# Results for films with (001) faces: density of states near the Fermi level and work function

For 21 films with (001) faces, the density of states near the Fermi level and work function were calculated in VASP with optB86b-vdW, and the table collects the results. Before these calculations, the crystal structures were relaxed with PBE.

\begin{tabular}{lrrrr}
\hline
crystal & crystal structure & film & DOS within 0.2 eV of the Fermi level (states/eV per atom) & work function (eV) \\
\hline
PtIrSi2(001) & P2\_1/m & 18.3 Å & 0.240 & 4.91 \\
PdSe2(001) & Pa-3 & 6.2 Å & 0.254 & 5.28 \\
ZrTa2C3(001) & Immm & 19.3 Å & 0.304 & 4.50 \\
Cu(001) & – & 11 Å, Cu at the surface & 0.334 & 4.66 \\
NiSi(001) & P2\_13 & 6.8 Å & 0.386 & 4.77 \\
Ga2Ni3Sn2(001) & C2/m & 14.7 Å & 0.400 & 4.45 \\
Ta4C5(001) & I4/m & 8.8 Å & 0.409 & 4.75 \\
PdSbTe(001) & P2\_13 & 13.3 Å & 0.451 & 4.75 \\
CoNiSi2(001) & P2\_1 & 8.9 Å & 0.511 & 4.86 \\
Cu2Pd(001) & – & 11 Å, Pd at the surface & 0.519 & 5.37 \\
TaW2(001) & Fmmm & 13.6 Å & 0.630 & 5.01 \\
Ta2NbGe6(001) & – & 14 Å, Ta at the surface & 0.656 & 4.56 \\
Cu2Pt(001) & – & 11 Å, Pt at the surface & 0.673 & 5.87 \\
FeB(001) & Pnma & 8.0 Å & 0.687 & 4.91 \\
IrW(001) & Pmma & 14.6 Å & 0.806 & 5.31 \\
Ta(001) & – & 10 Å, Ta at the surface & 0.852 & 4.03 \\
Ta2Au(001) & – & 10 Å, Au at the surface & 0.935 & 5.18 \\
FeReMo(001) & – & 13 Å, Re at the surface & 1.035 & 5.47 \\
TiPd(001) & Pmma & 9.8 Å & 1.233 & 4.11 \\
Nb(001) & bcc & 16.5 Å & 1.351 & 3.79 \\
TiTa2(001) & – & 10 Å, Ti at the surface & 1.409 & 3.47 \\
\hline
\end{tabular}

Of all entries, the density of states near the Fermi level was highest for TiTa2(001) (1.409 states/eV per atom) and lowest for PtIrSi2(001) (0.240 states/eV per atom). In this set, the work function did not follow the density of states near the Fermi level in any recognisable pattern. The mean density of states near the Fermi level was 0.379 states/eV per atom for the 3 crystals that contain silicon, against 0.719 states/eV per atom for the rest.